I calculated the Debye temperature, volume per atom and maximum zone-centre phonon frequency without LO shift of 16 crystals that contain phosphorus with PET-OMAD-S, using UPET, and collected the results in the following table.

| crystal | structure | elastic Debye temperature (K) | volume per atom (Å³) | max. phonon at Γ, no LO shift (cm⁻¹) |
|---|---|---|---|---|
| Ga4Bi2SbP | I-42m | 215.5 | 27.5 | 314.1 |
| Al6SbAsP4 | C222 | 415.2 | 22.1 | 417.9 |
| NbAsP | C2/m | 469.8 | 16.6 | 381.7 |
| AlGa2P3 | P3m1 | 428.2 | 20.2 | 431.8 |
| In4Cu2AsPSe4 | C222 | 231.8 | 25.0 | 312.3 |
| In6Sb2AsP3 | P3m1 | 224.6 | 28.8 | 311.3 |
| Cu2GeSnP4 | I-4 | 259.1 | 19.5 | 349.3 |
| Al4AsP3 | I-42m | 465.4 | 21.0 | 426.3 |
| Ga3AsP2 | Imm2 | 365.4 | 20.9 | 363.2 |
| AlGa7As5P3 | Cm | 343.4 | 21.7 | 405.8 |
| Al2In2Sb3P | R3m | 229.5 | 29.3 | 404.2 |
| Ga4SbPN2 | I-42m | 386.2 | 16.9 | 477.3 |
| ZnSnAsP | Cc | 290.1 | 23.6 | 329.5 |
| AlInP2 | P-4m2 | 354.1 | 22.8 | 408.0 |
| AlGa4P5 | I-4 | 416.1 | 20.2 | 419.9 |
| Li3PSe2S2 | Fmm2 | 226.0 | 20.7 | 514.1 |

Crystals with a larger volume per atom tended to have a lower Debye temperature. The trend was broken by Al6SbAsP4 and Cu2GeSnP4: although the volume per atom of Al6SbAsP4 (22.1 Å³) was larger than that of Cu2GeSnP4 (19.5 Å³), its Debye temperature (415.2 K) was higher than that of Cu2GeSnP4 (259.1 K). Although the volume per atom of Al4AsP3 (21.0 Å³) was very close to that of Li3PSe2S2 (20.7 Å³), the Debye temperature was clearly different: 465.4 K for Al4AsP3 and 226.0 K for Li3PSe2S2.